## Computed mean nearest-neighbour distance, formation energy and density for a set of crystals of three elements

We compute the mean nearest-neighbour distance, formation energy and density of 13 crystals of three elements with r2SCAN, using GPAW 26.7.0, and collect the results in the table below. We derive the mean atomic mass from each formula, independently of the calculations.

```
crystal	mean nearest-neighbour distance (Å)	formation energy (eV/atom)	density (g/cm³)	mean atomic mass (u)
TaNbAl6 (P4/nmm)	2.713	-0.4315	5.752	54.5
AlCu2Pt (Heusler)	2.578	-0.3700	10.991	87.3
Ta2Cu5Rh (Amm2)	2.559	0.0223	11.957	97.8
AlIrMo6 (P-4m2)	2.541	-0.1642	10.787	99.4
Si2GeSn (Fmm2)	2.451	0.1871	4.039	61.9
TaVP2 (C2)	2.430	-0.9186	8.309	73.5
Si4GeSn (P3m1)	2.414	0.1073	3.680	50.6
ScCuS2 (I-42d)	2.360	-1.3728	3.419	43.2
Ni3Pb2S2 (R-3m)	2.349	-0.3885	8.757	93.5
TaNb2N3 (Cm)	2.220	-1.3413	10.464	68.1
RuMoN2 (R-3m)	2.146	0.2714	9.482	56.3
AlBiO3 (R-3c)	2.008	-2.2028	8.713	56.8
NbMoB4 (P6/mmm)	1.992	-0.5114	7.165	38.7
```

Ta2Cu5Rh has the highest density in the table (11.957 g/cm³), and ScCuS2 has the lowest density (3.419 g/cm³). A higher density mostly goes with a higher mean atomic mass in this set. One exception is RuMoN2: its density is higher than that of TaVP2 (9.482 g/cm³ against 8.309 g/cm³), yet its mean atomic mass is lower (56.3 u against 73.5 u). Although the atoms of TaVP2 are heavier, TaVP2 is the less dense of the two because they take up more room: its volume per atom is 14.680 Å³, against 9.852 Å³ for RuMoN2. Density is the mean atomic mass divided by the volume per atom. We find a further counterexample in TaNb2N3 and Ni3Pb2S2. With 10.464 g/cm³, TaNb2N3 has the higher density, while Ni3Pb2S2 reaches 8.757 g/cm³. The mean atomic mass of TaNb2N3, however, is lower, at 68.1 u compared with 93.5 u for Ni3Pb2S2. A larger volume per atom explains why Ni3Pb2S2 is less dense than TaNb2N3 even with heavier atoms. Its 17.732 Å³ per atom exceeds the 10.812 Å³ of TaNb2N3, and density depends on mean atomic mass divided by volume per atom. Although the density of Ni3Pb2S2 (8.757 g/cm³) is close to that of AlBiO3 (8.713 g/cm³), their mean atomic mass differs clearly, at 93.5 u and 56.8 u.